**Formation energy and band gap of crystals of space group Cm that contain tellurium**

In this experiment 14 crystals of space group Cm that contain tellurium were calculated with r2SCAN in GPAW, and their formation energy and band gap are set out below. The mean atomic mass is not a calculated result. It follows directly from the chemical formula.

```
crystal	formation energy (eV/atom)	mean atomic mass (u)	band gap (eV)
Hg5Te3Se2	-0.243	154.4	0.00
CdHg3Te3Se	-0.324	147.0	0.00
CdPb3Te2Se2	-0.550	143.4	0.83
GaBi2SbTe6	-0.002	137.5	0.00
Ir3Te2Se4	-0.394	127.5	0.00
Ge2BiSb3Te8	0.031	124.3	0.00
Zn2CdHgTe4	-0.461	119.3	0.85
Cd7Te5SeS	-0.611	109.7	0.92
Ge3Sb2Te3Se3	-0.097	98.3	0.52
MgZn4CdTe6	-0.631	97.0	1.63
Ge3Sb2Te3S3	-0.091	85.5	0.44
Zn4Te3S	-0.626	84.5	1.13
Be5HgTe6	-0.404	84.3	1.98
Ge6TeSe5	-0.147	79.9	0.52
```

Sorting the table by formation energy shows the band gap decreasing for the most part. A departure from this is found for Ge3Sb2Te3Se3 and Ir3Te2Se4. Although the formation energy of Ge3Sb2Te3Se3 is higher (−0.097 eV/atom versus −0.394 eV/atom), its band gap is larger (0.52 eV versus 0.00 eV). The same holds for Ge3Sb2Te3S3 relative to Hg5Te3Se2. Its formation energy is higher (−0.091 eV/atom against −0.243 eV/atom), while its band gap is larger (0.44 eV against 0.00 eV). No crystal in the table exceeds Ge2BiSb3Te8 in formation energy (0.031 eV/atom), and none falls below MgZn4CdTe6 (−0.631 eV/atom). A mean formation energy of −0.040 eV/atom is found for the 4 crystals that contain antimony, and of −0.439 eV/atom for the rest.